We calculated the volume per atom, refractive index and transverse speed of sound of 9 crystals that contain sulfur with PBEsol, using VASP 6.6.1, and the results are given below.

| crystal | structure | volume per atom (Å³) | long-wavelength refractive index | transverse speed of sound (km/s) |
|---|---|---|---|---|
| VCu3SeS3 | R3m | 19.3 | 2.8 | 2.447 |
| Mg2ZnCdS4 | R-3m | 17.6 | 2.7 | 3.211 |
| Cs2S3 | Cmc2_1 | 33.1 | 2.0 | 1.342 |
| Mg3Zn2CdS6 | P3m1 | 21.8 | 2.3 | 2.543 |
| BPS2O2 | C2 | 14.9 | 2.1 | 4.101 |
| Mg2Cd2SeS3 | Amm2 | 24.5 | 2.3 | 2.110 |
| Mg3CdTe2SeS | Pmm2 | 28.9 | 2.4 | 1.865 |
| ZnS | zinc blende | 19.2 | 2.5 | 2.869 |
| Na4Mg2Se3S | Fmm2 | 26.9 | 2.0 | 2.065 |

Where the volume per atom was larger, the transverse speed of sound was usually lower. Mg3Zn2CdS6 and VCu3SeS3 went against this. Mg3Zn2CdS6 had the larger volume per atom, 21.8 Å³ against 19.3 Å³, but its transverse speed of sound, 2.543 km/s, was higher than the 2.447 km/s of VCu3SeS3. The smallest volume per atom in the table belonged to BPS2O2 (14.9 Å³), the largest to Cs2S3 (33.1 Å³).